**Calculation results for point defects in crystals that contain niobium, density of states near the Fermi level and defect formation energy**

The table lists the density of states near the Fermi level and defect formation energy of 10 point defects in crystals that contain niobium. All values were calculated with PBEsol in GPAW.

| crystal | crystal structure | defect | DOS within 0.4 eV of the Fermi level (states/eV per atom) | defect formation energy (eV) |
|---|---|---|---|---|
| TaNbN2 | Pmm2 | Nb-on-Ta antisite (site 1 of 2), cell of 24 atoms | 0.1 | −0.1 |
| TaNb3N4 | P-6m2 | N vacancy (next to 4 Nb and 2 Ta), cell of 23 atoms | 0.3 | 4.8 |
| TaNbVN3 | P3m1 | N vacancy (next to 3 Nb and 3 Ta), cell of 23 atoms | 0.3 | 4.7 |
| TiNbAl6 | C2/m | Ti-on-Al antisite (next to 8 Al, 3 Nb and 1 Ti), cell of 24 atoms | 0.4 | 0.9 |
| NbZn3 | Cu3Au type | Zn vacancy, cell of 31 atoms | 0.4 | 2.5 |
| Nb2N | P-31m | N vacancy (site 2 of 2), cell of 26 atoms | 0.5 | 1.0 |
| Nb5Se4 | I4/m | Nb interstitial, cell of 28 atoms | 0.6 | 2.6 |
| Nb2AlCu | Pmmm | Nb-on-Al antisite, cell of 32 atoms | 0.7 | 1.1 |
| NbMo | Cmmm | Mo vacancy, −1.5% biaxial strain in the (100) plane, cell of 31 atoms | 0.8 | 3.5 |
| ZrNb2 | cubic Laves | Zr-on-Nb antisite, cell of 24 atoms | 1.6 | 0.5 |

For the N vacancy in TaNb3N4, the defect formation energy is 4.8 eV. No other crystal here reaches that. At the other end stands the Nb-on-Ta antisite in TaNbN2, with −0.1 eV. Here the density of states near the Fermi level does not follow the defect formation energy in any clear pattern. No charged defects are included. The energies are for atom exchange with the pure elements.